**Calculated minimum direct gaps of crystals of two elements**

For 11 crystals of two elements, the table gives the minimum direct gaps as calculated with DD-RSH-CAM in VASP 6.6.1. The structures used here are those relaxed with HSE06. The mean atomic mass requires no calculation beyond the formula.

```
crystal	structure	minimum direct gap (eV)	mean atomic mass (u)
ZrO2	Pca2_1	6.7	41.1
BaSe	CsCl type	2.5	108.2
TiO2	I4_1/amd	5.0	26.6
CaSe	CsCl type	1.7	59.5
GeS2	I-42d	4.6	45.6
SiO2	P3_221	11.1	20.0
BeO	P4_2/mnm	11.5	12.5
SiGe	zinc blende	2.4	50.4
In2O3	R-3c	3.6	55.5
Ta2O5	C2/m	6.4	63.1
TeO2	P4_12_12	4.8	53.2
```

A higher mean atomic mass generally goes with a smaller minimum direct gap. An exception: Ta2O5, with a higher mean atomic mass than SiGe (63.1 u against 50.4 u), has a minimum direct gap of 6.4 eV, which is larger than the 2.4 eV of SiGe.